A comparison of density and lattice parameter a across crystals of space group Ima2 that contain tellurium

Here we consider 7 crystals of space group Ima2 that contain tellurium and report their density and lattice parameter a, which were calculated at the PBEsol level with VASP. The mean atomic mass listed in the table follows from the formula alone and was not computed.

```
crystal  density (g/cm³)  a (Å)  mean atomic mass (u)
TeSeO4              4.88  6.776                 45.09
Al2TeSe             4.46  6.257                 65.13
Ga2TeS              5.31  6.202                 74.78
Ga2TeSe             5.91  6.367                 86.50
GaAgTe2             5.95  8.838                108.20
In2TeSe             6.33  6.873                109.05
Hg2TeS              9.50  7.292                140.21
```

Crystals with a larger lattice parameter a tend to have a higher density as well. Not every pair follows this pattern. Although TeSeO4 has a larger lattice parameter a than Ga2TeS, 6.776 Å versus 6.202 Å, its density of 4.88 g/cm³ is lower than that of Ga2TeS, which is 5.31 g/cm³. Averaged over the 4 crystals that contain selenium, the lattice parameter a is 6.568 Å, while the remaining crystals average 7.444 Å. Of all entries, GaAgTe2 shows the largest lattice parameter a and Ga2TeS the smallest.